We calculated the maximum atomic spin moment and band gap of 12 films that contain gadolinium with PBEsol, using the unnamed code. The table collects the results.

<table>
<tr><th>crystal</th><th>crystal structure</th><th>film</th><th>max. spin moment of an atom (μB)</th><th>band gap (eV)</th></tr>
<tr><td>Gd10Y5Au3Te12(001)</td><td>–</td><td>9 Å, Gd at the surface</td><td>6.96</td><td>0.000</td></tr>
<tr><td>LiGdSe2(11-20)</td><td>R-3m</td><td>8.1 Å</td><td>6.89</td><td>0.950</td></tr>
<tr><td>Gd2O3(11-20)</td><td>P-3m1</td><td>5.6 Å</td><td>6.85</td><td>1.661</td></tr>
<tr><td>Gd2SO2(0001)</td><td>–</td><td>12 Å, S at the surface</td><td>6.86</td><td>1.661</td></tr>
<tr><td>GdZrPt6(111)</td><td>–</td><td>9 Å, Zr at the surface</td><td>6.90</td><td>0.000</td></tr>
<tr><td>GdNbO4(101)</td><td>I4_1/a</td><td>4.7 Å</td><td>6.80</td><td>2.856</td></tr>
<tr><td>Li3Gd2Ag5(110)</td><td>–</td><td>11 Å, Gd at the surface</td><td>7.18</td><td>0.000</td></tr>
<tr><td>GdScPt6(111)</td><td>–</td><td>9 Å, Sc at the surface</td><td>6.90</td><td>0.000</td></tr>
<tr><td>GdS(110)</td><td>rock salt</td><td>7.8 Å</td><td>6.83</td><td>0.000</td></tr>
<tr><td>GdGaO3(001)</td><td>C2/m</td><td>5.8 Å</td><td>6.68</td><td>1.857</td></tr>
<tr><td>GdGa2InO6(100)</td><td>–</td><td>13 Å, Gd at the surface</td><td>6.74</td><td>1.646</td></tr>
<tr><td>GdMgGa(10-10)</td><td>P-62m</td><td>6.3 Å</td><td>7.09</td><td>0.000</td></tr>
</table>

The maximum atomic spin moment ranges from 6.68 μB for GdGaO3(001) up to 7.18 μB for Li3Gd2Ag5(110). Crystals with a larger maximum atomic spin moment mostly have a smaller band gap. Compare LiGdSe2(11-20) and GdS(110). The maximum atomic spin moment of LiGdSe2(11-20) is larger, 6.89 μB against 6.83 μB, but its band gap is larger: 0.950 eV against 0.000 eV. Gd2O3(11-20) and GdS(110) have nearly the same maximum atomic spin moment, 6.85 μB and 6.83 μB, but clearly different band gaps: 1.661 eV against 0.000 eV. Split the table: 5 crystals contain oxygen. Their mean maximum atomic spin moment is 6.79 μB, against 6.96 μB for the rest.